Films with (100) faces that contain oxygen, electron affinity and band gap from calculation

The table lists the electron affinity and band gap of 8 films with (100) faces that contain oxygen, calculated with r2SCAN in VASP. Structural relaxation was performed with PBEsol before the property calculations.

| crystal | crystal structure | film | electron affinity (eV) | band gap (eV) |
|---|---|---|---|---|
| ZrSiO4(100) | I-4m2 | 7.4 Å | 2.34 | 3.717 |
| BaSeO3(100) | P2_1/m | 8.9 Å | 0.80 | 4.404 |
| LaNbSi2O8(100) | I-4m2 | 6.9 Å | 4.60 | 2.890 |
| ZrO2(100) | P4_2/nmc | 9.0 Å | 1.83 | 3.487 |
| GeSnO4(100) | P-42_1m | 6.9 Å | 6.13 | 2.292 |
| SiGeO4(100) | Pmn2_1 | 8.3 Å | 5.50 | 1.749 |
| Ta2FeO6(100) | P4_2/mnm | 7.2 Å | 4.88 | 0.405 |
| SrHfO3(100) | I4/mcm | 11.4 Å | 1.84 | 4.465 |

The band gap ranges from 0.405 eV for Ta2FeO6(100) to 4.465 eV for SrHfO3(100). The data show a general trend of electron affinity falling with increasing band gap. GeSnO4(100) deviates from this trend: its band gap (2.292 eV) exceeds that of Ta2FeO6(100) (0.405 eV), yet its electron affinity (6.13 eV) is larger than that of Ta2FeO6(100) (4.88 eV).